This table gives calculated band gaps of 12 crystals that contain oxygen. The calculations were done with AM05 in VASP 6.6.1. The mean atomic masses were not computed but derived from the formulas.

| crystal | band gap (eV) | mean atomic mass (u) |
|---|---|---|
| TiGeO3 (P4mm) | 1.536 | 33.70 |
| InBO3 (R-3c) | 2.890 | 34.73 |
| Ca2ZrSnO6 (P4/mmm) | 2.794 | 38.61 |
| YNbO4 (P-4m2) | 1.673 | 40.97 |
| Zn3GeO4 (P3m1) | 0.605 | 41.60 |
| Sr2TiSnO6 (P4/mmm) | 1.850 | 43.78 |
| Sr2ZrNbO6 (P4/mmm) | 0.000 | 45.54 |
| WSiO4 (Pnc2) | 0.000 | 45.99 |
| BaNbO3 (cubic perovskite) | 0.000 | 55.65 |
| Y2Sc2O (P4/mmm) | 0.000 | 56.74 |
| Sr2SnPbO6 (I4/m) | 0.858 | 59.71 |
| NbSnPb2O6 (P4/mmm) | 0.000 | 72.20 |

For most crystals, the higher the mean atomic mass, the smaller the band gap. Compare Sr2SnPbO6 and Sr2ZrNbO6. With 59.71 u, the mean atomic mass of Sr2SnPbO6 is higher than the 45.54 u of Sr2ZrNbO6, yet its band gap, 0.858 eV, is larger than 0.000 eV.

AM05 tends to give band gaps below the measured values. These results do not establish that all of the crystals can be synthesized, and some exist only as calculated structures.